We report the distance to the site's neighbours and change in volume per atom of 13 point defects in crystals that contain iron, calculated at the PET-OMat-S level with UPET 0.3.1.

| crystal | crystal structure | defect | mean distance to neighbours (Å) | change in volume (%) |
|---|---|---|---|---|
| FeGe2 | I4/mcm | As-doped, cell of 24 atoms | 2.9317 | 0.29 |
| FeNiPt2 | P4/mmm | 12.5% Mn | 2.7034 | 0.25 |
| FeCo6Ni5 | P3m1 | 20% Pd | 2.6049 | 4.49 |
| TiFe2Sn | Heusler | 12.5% Nb | 2.6282 | 0.61 |
| FeCo2Si | Heusler | Ga-doped, cell of 32 atoms | 2.4928 | 0.78 |
| FeCo3S8 | R-3 | Se-doped, cell of 24 atoms | 2.3336 | 1.28 |
| YFe2Si2 | I4/mmm | Sb-doped, cell of 25 atoms | 2.4943 | 2.93 |
| Fe3Co | Pmma | 12.5% Ni | 2.4788 | 0.07 |
| Fe5Co4Ni | Cmmm | 10% Mn | 2.4747 | 0.57 |
| BiFeO3 | R3c | Zr-doped, cell of 40 atoms | 2.1115 | 2.25 |
| FeCo2Ge | Heusler | Ga-doped, cell of 32 atoms | 2.5047 | -0.04 |
| Fe | bcc | Ti-doped, cell of 32 atoms | 2.5006 | 1.10 |
| Fe2PtRu | P4/mmm | Ag-doped, cell of 32 atoms | 2.7262 | 1.10 |

Among these crystals, As-doped FeGe2 has the largest distance to the site's neighbours (2.9317 Å) and Zr-doped BiFeO3 the smallest (2.1115 Å). The distance to the site's neighbours does not follow the change in volume per atom in any obvious way here.